# Crystals that contain silver: density and mean nearest-neighbour distance

This entry collects calculated values of the density and mean nearest-neighbour distance for 11 crystals that contain silver. All calculations were carried out in VASP at the PBEsol level.

| crystal | structure | density (g/cm³) | mean nearest-neighbour distance (Å) |
|---|---|---|---|
| AgHg4Pd4 | I4/mmm | 14.29 | 2.7973 |
| AgPd | Pm | 11.50 | 2.7720 |
| Ag5Pd4Sn3 | P3m1 | 10.77 | 2.7503 |
| FeAg | CsCl type | 9.45 | 2.6536 |
| Zn5AlAgSn | R3m | 6.95 | 2.6025 |
| HfAg2PbS4 | C2/m | 6.88 | 2.6118 |
| ZnAgAuGeTe4 | P2 | 6.72 | 2.6511 |
| Ga2CuAgTe2Se2 | C2 | 5.89 | 2.4862 |
| VAgS2 | R-3m | 5.65 | 2.3417 |
| LiCuAgSe2 | C2/m | 5.32 | 2.5411 |
| MnCdAg2Cl6 | R3 | 4.43 | 2.5282 |

Taken as a whole, the data suggest that a larger mean nearest-neighbour distance is usually accompanied by a higher density. An exception is ZnAgAuGeTe4 compared with Zn5AlAgSn: its mean nearest-neighbour distance is larger, 2.6511 Å against 2.6025 Å, yet its density, 6.72 g/cm³, is lower than the 6.95 g/cm³ of Zn5AlAgSn. LiCuAgSe2 and Ga2CuAgTe2Se2 likewise depart from the tendency: LiCuAgSe2 has the larger mean nearest-neighbour distance (2.5411 Å against 2.4862 Å), but its density of 5.32 g/cm³ is lower than that of Ga2CuAgTe2Se2, which is 5.89 g/cm³. The density ranges from 4.43 g/cm³ for MnCdAg2Cl6 to 14.29 g/cm³ for AgHg4Pd4. A mean density of 12.19 g/cm³ is found for the 3 entries that contain palladium, compared with 6.41 g/cm³ for the rest of the table.